Computed values of band gap, ionisation energy and electron affinity for films with (001) faces

This table holds calculated band gap, ionisation energy and electron affinity for 15 films with (001) faces. I ran the calculations in VASP 6.6.1 at the HSE06 level. All calculations start from structures that I relaxed earlier with PBEsol.

```
crystal       crystal structure                              film  band gap (eV)  ionisation energy (eV)  electron affinity (eV)
SnSe(001)             rock salt                             8.9 Å            0.5                     4.2                    3.64
CaMgSi(001)                Pnma                             4.1 Å            0.8                     2.8                    2.03
CdS(001)              rock salt                             8.1 Å            0.9                     5.6                    4.69
Ca3AsN(001)                Pnma                            13.3 Å            1.0                     2.4                    1.41
Ba5P4(001)                 Pnma                             8.4 Å            1.2                     2.4                    1.21
Sc2GaN3(001)             I4/mmm                            19.7 Å            1.4                     4.1                    2.73
SiGe2F(001)                   –  10 Å, H-capped, F at the surface            1.4                     7.4                    6.05
PbS(001)              rock salt                             8.9 Å            1.4                     4.7                    3.26
InI(001)                   Cmcm                            11.7 Å            2.0                     5.4                    3.42
Ta2O5(001)                 C2/c                            13.4 Å            4.1                     9.5                    5.47
TiO2(001)                P2_1/c                             4.9 Å            4.3                     8.5                    4.15
CsI(001)              rock salt                             3.8 Å            4.7                     6.0                    1.29
HfO2(001)                P2_1/c                             5.2 Å            5.9                     8.2                    2.31
KF(001)               rock salt                            16.0 Å            6.7                     7.5                    0.82
NaAsF6(001)                   –             8 Å, F at the surface            7.7                    11.7                    3.99
```

- Where the band gap is larger, the ionisation energy tends to be higher too.
- I note Sc2GaN3(001) and CdS(001) as one departure from the rule. The band gap of Sc2GaN3(001) (1.4 eV) is larger than that of CdS(001) (0.9 eV), and still its ionisation energy, 4.1 eV, is lower than 5.6 eV.
- The tendency likewise fails for Ba5P4(001) and SnSe(001). With 1.2 eV, Ba5P4(001) has the larger band gap of the two (SnSe(001): 0.5 eV), and still its ionisation energy of 2.4 eV is lower than the 4.2 eV of SnSe(001).
- A mean band gap of 5.3 eV is found for the 3 crystals that contain fluorine, against 2.4 eV for the remaining ones.
- In this table the largest band gap belongs to NaAsF6(001), with 7.7 eV, and the smallest band gap to SnSe(001), with 0.5 eV.